Results for films that contain silicon: work function, mean nearest-neighbour distance and surface energy

Listed below are 10 films that contain silicon together with their work function, mean nearest-neighbour distance and surface energy, as calculated with PBE using Quantum ESPRESSO.

```
crystal,crystal structure,film,work function (eV),mean nearest-neighbour distance (Å),surface energy (J/m²)
SiGePb4(101),P4/mmm,12.4 Å,3.68,3.044,0.361
SrSi2(110),I4_1/amd,6.3 Å,3.34,2.618,0.647
NiSi2(111),fluorite,6.3 Å,4.55,2.329,1.032
YVSi2(110),Pmc2_1,9.2 Å,3.92,2.521,1.062
Ni2SiGe(010),Pmn2_1,16.0 Å,4.64,2.327,1.642
TiTaSiGe(010),Cm,7.1 Å,4.25,2.517,1.706
MoSiC2(11-20),R3m,6.2 Å,4.56,1.882,1.846
PdPtSi2(010),Pmc2_1,12.2 Å,4.76,2.417,1.884
TiSi2(010),Fddd,10.3 Å,4.62,2.523,1.887
NbW2Si6(001),C2/m,9.0 Å,4.23,2.537,2.514
```

Among these crystals, SiGePb4(101) has the largest mean nearest-neighbour distance, at 3.044 Å, and MoSiC2(11-20) the smallest, at 1.882 Å. For most pairs of crystals, the one with the larger work function has the smaller mean nearest-neighbour distance. PdPtSi2(010) and MoSiC2(11-20) run against this tendency. PdPtSi2(010) has the larger work function of the two (4.76 eV and 4.56 eV), while its mean nearest-neighbour distance is larger (2.417 Å and 1.882 Å). The trend also fails for TiSi2(010) relative to NiSi2(111). Although the work function of TiSi2(010), at 4.62 eV, is larger than the 4.55 eV of NiSi2(111), the mean nearest-neighbour distance of TiSi2(010) is larger, with 2.523 Å compared with 2.329 Å.